The table lists the change in volume per atom, maximum gap near the Fermi level and distance to the site's neighbours of 14 point defects in crystals that contain sulfur. All values were calculated with HSE06 in the unnamed code.

\begin{tabular}{lrrrrr}
\hline
crystal & crystal structure & defect & change in volume (\%) & max. gap near the Fermi level (eV) & mean distance to neighbours (Å) \\
\hline
HgS & zinc blende & 12.5\% Pb & 4.78 & 0.2 & 2.778 \\
ZnCu2GeS4 & I-42m & 12.5\% Cl & 3.69 & 0.5 & 2.555 \\
CuSbS2 & Pnma & 6.25\% I & 4.19 & 0.7 & 2.638 \\
AgGaS2 & I-42d & Pb-doped, cell of 64 atoms & 1.63 & 0.7 & 2.640 \\
Cu2ZnSnS4 & I-42m & Ca-doped, cell of 32 atoms & 1.49 & 1.2 & 2.631 \\
Sr2ZnCu2S2O2 & I4/mmm & 25\% Cl & 5.31 & 1.2 & 2.919 \\
SnS & Pnma & Zn-doped, cell of 32 atoms & 0.73 & 1.4 & 2.280 \\
PtS & P4\_2/mmc & Li-doped, cell of 32 atoms & 0.20 & 1.6 & 2.380 \\
In2S3 & R-3c & 6.25\% Y & 0.93 & 1.6 & 2.710 \\
MgHgS2 & Cm & Zn-doped, cell of 32 atoms & -0.78 & 2.0 & 2.370 \\
Sc2S3 & Fddd & Y-doped, cell of 40 atoms & 1.24 & 2.0 & 2.685 \\
AlAgS2 & P3m1 & 2.78\% Te & 1.30 & 2.4 & 2.616 \\
ZnS & P6\_3mc & Hg-doped, cell of 48 atoms & 1.12 & 3.0 & 2.509 \\
AgCSN & Pnnm & 6.25\% Se & 0.64 & 3.4 & 1.815 \\
\hline
\end{tabular}

- The distance to the site's neighbours and the change in volume per atom tend to go together. A larger distance to the site's neighbours mostly comes with a larger change in volume per atom.
- In2S3 with 6.25% Y and ZnCu2GeS4 with 12.5% Cl do not fit the tendency. In2S3 with 6.25% Y has a larger distance to the site's neighbours (2.710 Å, against 2.555 Å for ZnCu2GeS4 with 12.5% Cl). Its change in volume per atom is smaller all the same (0.93 %, against 3.69 %).
- CuSbS2 with 6.25% I and Pb-doped AgGaS2 have nearly the same distance to the site's neighbours: 2.638 Å and 2.640 Å. Their change in volume per atom differs clearly: 4.19 % against 1.63 %.
- Of all crystals in the table, Sr2ZnCu2S2O2 with 25% Cl has the largest distance to the site's neighbours, at 2.919 Å. The smallest distance to the site's neighbours belongs to AgCSN with 6.25% Se, at 1.815 Å.